## Films that contain indium: calculated ionisation energy, electron affinity and band gap

The following table summarizes the ionisation energy, electron affinity and band gap of 14 films that contain indium, as calculated with GPAW at the HSE06@PBE level. The structures used here were obtained from a preceding relaxation with LDA.

\begin{tabular}{lrrrrr}
\hline
crystal & crystal structure & film & ionisation energy (eV) & electron affinity (eV) & band gap (eV) \\
\hline
In3AsP2(100) & Imm2 & 8.3 Å & 5.5 & 3.63 & 1.838 \\
AlIn2As2P(010) & Cm & 8.2 Å & 5.6 & 3.64 & 1.933 \\
GaIn2P3(100) & Imm2 & 8.0 Å & 5.7 & 3.70 & 1.952 \\
AlGa2In2As5(010) & Cm & 8.2 Å & 5.4 & 3.71 & 1.673 \\
AgInTe2(110) & I-42d & 9.0 Å & 5.5 & 3.72 & 1.804 \\
GaIn2AsP2(010) & Imm2 & 18.3 Å & 5.3 & 3.73 & 1.605 \\
InP(10-10) & wurtzite & 14.3 Å & 5.5 & 3.77 & 1.715 \\
Al2Ga2In2As5P(11-20) & – & 8 Å, P at the surface & 5.5 & 3.81 & 1.737 \\
GaInO3(0001) & R-3 & 9.3 Å & 7.5 & 3.94 & 3.590 \\
Al2GaInO6(10-10) & P-3m1 & 5.4 Å & 7.5 & 4.04 & 3.443 \\
In2S3(0001) & R-3c & 5.8 Å & 6.5 & 4.10 & 2.362 \\
In2Si2O7(110) & C2/m & 15.4 Å & 8.7 & 4.23 & 4.421 \\
GaInN2(11-20) & P3m1 & 8.3 Å & 6.1 & 4.29 & 1.778 \\
AlInS3(10-10) & P6\_3/mmc & 10.2 Å & 6.4 & 4.36 & 2.010 \\
\hline
\end{tabular}

The ionisation energy ranges from 5.3 eV for GaIn2AsP2(010) to 8.7 eV for In2Si2O7(110). Crystals with a higher ionisation energy tend to have a larger band gap as well. A deviation is observed for GaInN2(11-20) compared with In3AsP2(100). Its ionisation energy is higher (6.1 eV against 5.5 eV), but its band gap (1.778 eV) is smaller than that of In3AsP2(100) (1.838 eV). For the 3 crystals that contain oxygen, the ionisation energy averages 7.9 eV, against 5.7 eV for all other entries.